Calculated formation energy and mean nearest-neighbour distance of crystals of space group P-1 that contain oxygen

Below are 14 crystals of space group P-1 that contain oxygen. Their formation energy and mean nearest-neighbour distance were calculated using MACE-MPA-0 as implemented in MACE. The mean atomic mass is not a calculated result but follows from the formula.

| crystal | formation energy (eV/atom) | mean atomic mass (u) | mean nearest-neighbour distance (Å) |
|---|---|---|---|
| Ba2LaRuO6 | -2.5211 | 61 | 2.19 |
| Pb2B2O5 | -2.0494 | 57 | 1.61 |
| Hf2TiNbO8 | -3.2887 | 52 | 2.03 |
| HfSiSn2O8 | -2.3606 | 48 | 1.91 |
| K4PbO4 | -1.4024 | 48 | 2.38 |
| BaCdAs2O7 | -1.8324 | 47 | 1.86 |
| In2PO5 | -2.0158 | 43 | 1.78 |
| LaYH2O4 | -2.7729 | 37 | 1.64 |
| ZrSiGeSnO8 | -2.3761 | 37 | 1.88 |
| HfSi2GeO8 | -2.6791 | 36 | 1.82 |
| Ti2GeSnO8 | -2.4508 | 35 | 1.95 |
| ZrSi2GeO8 | -2.6057 | 29 | 1.82 |
| TiSi2GeO8 | -2.5971 | 25 | 1.80 |
| Na4SeO5 | -1.4439 | 25 | 2.00 |

The largest mean nearest-neighbour distance belongs to K4PbO4 (2.38 Å), the smallest mean nearest-neighbour distance to Pb2B2O5 (1.61 Å). In this table there is no clear relation between mean nearest-neighbour distance and mean atomic mass. Hf2TiNbO8 and Na4SeO5 have nearly the same mean nearest-neighbour distance (2.03 Å and 2.00 Å) but clearly different mean atomic masses (52 u and 25 u). Bear in mind that some of these crystals exist only on paper, and calculations of this kind do not tell us which can be made.